### Table of gap between filled and empty levels and maximum atomic spin moment for aluminium vacancies

For 7 aluminium vacancies, gap between filled and empty levels and maximum atomic spin moment were calculated with PBEsol using CP2K 2026.2. The results are given below.

```
crystal     crystal structure                                               defect  gap between filled and empty levels (eV)  max. spin moment of an atom (μB)
Al2AsP                    R3m  Al vacancy (next to 3 As and 1 P), cell of 27 atoms                                      0.00                             0.477
AlGaIn2O6                  R3                         Al vacancy, cell of 39 atoms                                      0.00                             0.370
LaAlO3                   Cmcm           Al vacancy (site 1 of 2), cell of 29 atoms                                      0.34                             0.808
YScAl4N6                   Cm           Al vacancy (site 2 of 2), cell of 35 atoms                                      0.27                             0.726
LiAlO2               P4_12_12                         Al vacancy, cell of 31 atoms                                      0.40                             0.685
Al2GaN3                Cmc2_1           Al vacancy (site 1 of 2), cell of 47 atoms                                      0.51                             0.690
Mg2Al3InO8               R-3m                         Al vacancy, cell of 27 atoms                                      0.00                             0.565
```

In general, where the maximum atomic spin moment is larger, the gap between filled and empty levels is larger too. The Al vacancy in LaAlO3 and the Al vacancy in Al2GaN3 deviate from this tendency. The Al vacancy in LaAlO3 has the larger maximum atomic spin moment of the two (0.808 μB against 0.690 μB), yet its gap between filled and empty levels is smaller than that of the Al vacancy in Al2GaN3 (0.34 eV against 0.51 eV).